I have now computed mean nearest-neighbour distance and density for 13 crystals that contain cobalt with SevenNet-0, running SevenNet, and the results are collected in the following table. I list the mean atomic mass for reference. It comes from the chemical formula, not from the calculations.

| crystal | mean nearest-neighbour distance (Å) | mean atomic mass (u) | density (g/cm³) |
|---|---|---|---|
| LiCoPO4 (Pnma) | 1.6888 | 23 | 3.747 |
| Na3CoF6 (Fm-3m) | 2.0852 | 24 | 3.074 |
| KNa2CoF6 (Fm-3m) | 2.1649 | 26 | 2.666 |
| Co2P (Pnma) | 2.1862 | 50 | 7.737 |
| Cs3CoF6 (Fm-3m) | 2.2857 | 57 | 4.505 |
| Co5Cu3 (Fmm2) | 2.4937 | 61 | 8.863 |
| CoCu4 (C2/m) | 2.4918 | 63 | 8.924 |
| Co3Pd2 (I4/mmm) | 2.5090 | 78 | 10.095 |
| Ta2NbCo9 (P-3m1) | 2.5731 | 82 | 11.274 |
| CoAg (WC type) | 2.7093 | 83 | 9.500 |
| In4Co6AgPd (Pmm2) | 2.5524 | 86 | 8.372 |
| Cs3CoBr5 (I4/mcm) | 2.9801 | 95 | 3.808 |
| LaCoTe (half-Heusler) | 2.8368 | 108 | 7.688 |

Cs3CoBr5 comes out with the largest mean nearest-neighbour distance in the table, 2.9801 Å, while the smallest mean nearest-neighbour distance, 1.6888 Å, belongs to LiCoPO4. On the whole, a higher mean atomic mass is mostly found in the crystals whose mean nearest-neighbour distance is larger. The trend fails for Co5Cu3 and CoCu4. Co5Cu3 leads in mean nearest-neighbour distance, 2.4937 Å to 2.4918 Å, and yet its mean atomic mass of 61 u is lower than the 63 u of CoCu4.